The mean nearest-neighbour distance, density and density of states near the Fermi level of crystals that contain tantalum from calculation

For 11 crystals that contain tantalum, the mean nearest-neighbour distance, density and density of states near the Fermi level listed in the table are results of calculations carried out with the unnamed plane-wave code at the PBEsol level. Unlike the other entries, the mean atomic mass is taken from the formula rather than from the calculations. Calculations of this kind do not show whether all of these crystals can be made, and some of them exist only on paper.

| crystal | structure | mean nearest-neighbour distance (Å) | mean atomic mass (u) | density (g/cm³) | DOS within 0.2 eV of the Fermi level (states/eV per atom) |
|---|---|---|---|---|---|
| Ta4W | I4/m | 2.772 | 181.53 | 17.502 | 1.052 |
| Ta8Cr | I4/mmm | 2.759 | 166.62 | 16.299 | 1.234 |
| Ta4NbC4 | I4/m | 2.131 | 96.08 | 13.340 | 0.342 |
| TaWN2 | Cm | 1.964 | 98.20 | 13.364 | 0.536 |
| Ta2F | Fmmm | 2.064 | 126.97 | 13.441 | 0.599 |
| TiTaWC | P-6m2 | 2.304 | 106.17 | 12.733 | 0.771 |
| HfTaC | P3m1 | 2.209 | 123.82 | 14.080 | 0.927 |
| TaMo5 | P4/mmm | 2.720 | 110.12 | 11.674 | 0.538 |
| Hf2Ti2TaN5 | Imm2 | 2.168 | 70.37 | 11.192 | 0.411 |
| ZrTa2NbSi2 | Fmm2 | 2.624 | 100.37 | 10.101 | 0.619 |
| TaW | P2/m | 2.741 | 182.39 | 18.338 | 0.737 |

Taken together, the entries show the density of states near the Fermi level growing with the mean atomic mass in most cases, so that a higher mean atomic mass mostly goes with a higher density of states near the Fermi level. One pair that goes against it is Ta2F and TiTaWC. Although Ta2F has the higher mean atomic mass, 126.97 u compared with 106.17 u, its density of states near the Fermi level of 0.599 states/eV per atom is lower than the 0.771 states/eV per atom of TiTaWC.

The comparison of TaMo5 with ZrTa2NbSi2 also breaks the pattern: with 110.12 u against 100.37 u, TaMo5 has the higher mean atomic mass of the two, while its density of states near the Fermi level (0.538 states/eV per atom) is lower than that of ZrTa2NbSi2 (0.619 states/eV per atom). At one end of the range of densities of states near the Fermi level stands Ta8Cr with 1.234 states/eV per atom, at the other Ta4NbC4 with 0.342 states/eV per atom.